# Results for crystals that contain germanium: minimum direct gaps

Calculations with SCAN in GPAW were carried out for 19 crystals that contain germanium, and the resulting minimum direct gaps are collected below. Prior to these calculations, the structures had been relaxed with PBEsol. Mean atomic masses were determined from the formulae and are not outputs of the calculations.

```
crystal,mean atomic mass (u),minimum direct gap (eV)
LiGe2N3 (Cmc2_1),32,3.396
MgGeO2 (Cmc2_1),32,2.819
GePbO4 (Pmn2_1),57,0.364
MnGeO3 (R-3),35,1.730
GeTe (R3m),100,0.433
GeSnO4 (Pmn2_1),43,1.591
ZrPtGe (half-Heusler),120,2.099
RuGe (P2_13),87,0.337
GePbO2 (Cmc2_1),78,1.990
Ge3TeSeS (I4mm),76,0.411
GeSnO4 (Cmmm),43,1.548
GeO2 (Ima2),35,4.425
Sc2GeTe2Se2 (I-4m2),82,0.537
HfGeO4 (Cmmm),53,2.146
GeO2 (P3_121),35,4.051
ZnGeO2 (Cmc2_1),43,2.442
Hf2SiGeO8 (C2),49,5.144
SiGeO4 (P-42_1m),27,3.636
Li4GeO4 (P-1),18,4.743
```

At the ends of the range of the minimum direct gap stand Hf2SiGeO8 (5.144 eV) and RuGe (0.337 eV). The mean atomic mass and the minimum direct gap tend to move in opposite directions, a higher mean atomic mass usually being accompanied by a smaller minimum direct gap. An exception is seen for ZrPtGe and GePbO4: ZrPtGe has the higher mean atomic mass of the two (120 u against 57 u), yet its minimum direct gap is larger (2.099 eV against 0.364 eV). The tendency is also broken by Hf2SiGeO8 and MgGeO2: the mean atomic mass is higher for Hf2SiGeO8 (49 u) than for MgGeO2 (32 u), yet the minimum direct gap of Hf2SiGeO8, 5.144 eV, is larger than the 2.819 eV found for MgGeO2. Among the 3 crystals that contain tellurium, the minimum direct gap averages 0.460 eV, against 2.654 eV among the others.